**Calculated maximum gap near the Fermi level, substitution energy and distance to the site's neighbours for point defects in crystals that contain sulfur**

Here are 10 point defects in crystals that contain sulfur, each with its maximum gap near the Fermi level, substitution energy and distance to the site's neighbours as calculated by PBE+D3(BJ). The calculations were run in GPAW 26.7.0.

```
crystal  crystal structure                                                                defect  max. gap near the Fermi level (eV)  substitution energy (eV)  mean distance to neighbours (Å)
SnS2             CdI2 type  Hf-doped, −2.4% biaxial strain in the (0001) plane, cell of 27 atoms                                1.22                    -2.852                            2.551
Sn2SeS3               P2/m                                            Cl-doped, cell of 24 atoms                                1.00                    -0.610                            2.759
HfS2             CdI2 type    Lu-doped, +3% biaxial strain in the (0001) plane, cell of 27 atoms                                1.02                     0.222                            2.653
GaS                   R-3m                                            Zn-doped, cell of 28 atoms                                1.19                     0.806                            2.365
Ga2SeS                P3m1                                            Te-doped, cell of 32 atoms                                1.03                     0.951                            2.625
GaInSeS                R3m                                            As-doped, cell of 28 atoms                                0.58                     1.450                            2.450
Ga4Se3S               P3m1                                            Sn-doped, cell of 32 atoms                                0.48                     1.522                            2.639
SnSeS                 P3m1                                             P-doped, cell of 27 atoms                                0.35                     1.822                            2.630
WMo3S8                Pmm2                                            Re-doped, cell of 24 atoms                                0.60                     1.838                            2.395
MoS2              P6_3/mmc     I-doped, +1% biaxial strain in the (0001) plane, cell of 24 atoms                                0.39                     1.888                            2.787
```

There is a general tendency in the table for a larger maximum gap near the Fermi level to go along with a lower substitution energy. The tendency does not hold everywhere. Compared with Cl-doped Sn2SeS3, Zn-doped GaS has a larger maximum gap near the Fermi level (1.19 eV against 1.00 eV) but a higher substitution energy (0.806 eV against -0.610 eV).